Films with (11-20) faces: surface energy and mean nearest-neighbour distance

This section collects surface energy and mean nearest-neighbour distance for 20 films with (11-20) faces. All values are my own PET-OMAD-S results from UPET 0.3.1.

| crystal | crystal structure | film | surface energy (J/m²) | mean nearest-neighbour distance (Å) |
|---|---|---|---|---|
| HfTiCN(11-20) | R3m | 9.4 Å | 3.343 | 2.0797 |
| PdPt(11-20) | R-3m | 9.6 Å | 2.053 | 2.6648 |
| Al4CuIr(11-20) | R-3m | 4.1 Å | 1.458 | 2.4309 |
| CuAg(11-20) | R-3m | 5.5 Å | 1.364 | 2.5309 |
| YSc(11-20) | WC type | 13.8 Å | 1.065 | 3.2545 |
| Y2SeO2(11-20) | P-3m1 | 3.8 Å | 1.010 | 2.2474 |
| ZrTe(11-20) | NiAs type | 7.5 Å | 0.940 | 2.8192 |
| Ba2ScTaS6(11-20) | R-3 | 3.5 Å | 0.777 | 2.4913 |
| Ga2In2AsP3(11-20) | R3m | 6.1 Å | 0.680 | 2.4057 |
| Ge2SnPb(11-20) | P3m1 | 6.7 Å | 0.605 | 2.7004 |
| CdSn2As2(11-20) | R-3m | 6.1 Å | 0.596 | 2.7085 |
| Al2PN(11-20) | P3m1 | 6.9 Å | 0.503 | 1.9660 |
| SiPbC2(11-20) | R3m | 6.8 Å | 0.388 | 1.8374 |
| AlInSbN(11-20) | R3m | 3.8 Å | 0.315 | 2.0727 |
| Cd2HgS3(11-20) | P3m1 | 4.1 Å | 0.297 | 2.4457 |
| ZnTe(11-20) | wurtzite | 8.5 Å | 0.280 | 2.5815 |
| MgHgTe2(11-20) | R3m | 6.9 Å | 0.268 | 2.7552 |
| Zn3Te2Se(11-20) | P3m1 | 4.3 Å | 0.264 | 2.4695 |
| SnPb4Se5(11-20) | R-3m | 4.4 Å | 0.258 | 2.7956 |
| Mg2BrCl3(11-20) | P-6m2 | 8.6 Å | 0.061 | 2.4275 |

For these crystals, mean nearest-neighbour distance and surface energy appear unrelated. I find the largest value of surface energy for HfTiCN(11-20), 3.343 J/m², and the smallest for Mg2BrCl3(11-20), 0.061 J/m². With mean nearest-neighbour distance values of 2.6648 Å and 2.7085 Å, PdPt(11-20) and CdSn2As2(11-20) are almost equal in this respect, yet their surface energy differs clearly: 2.053 J/m² against 0.596 J/m².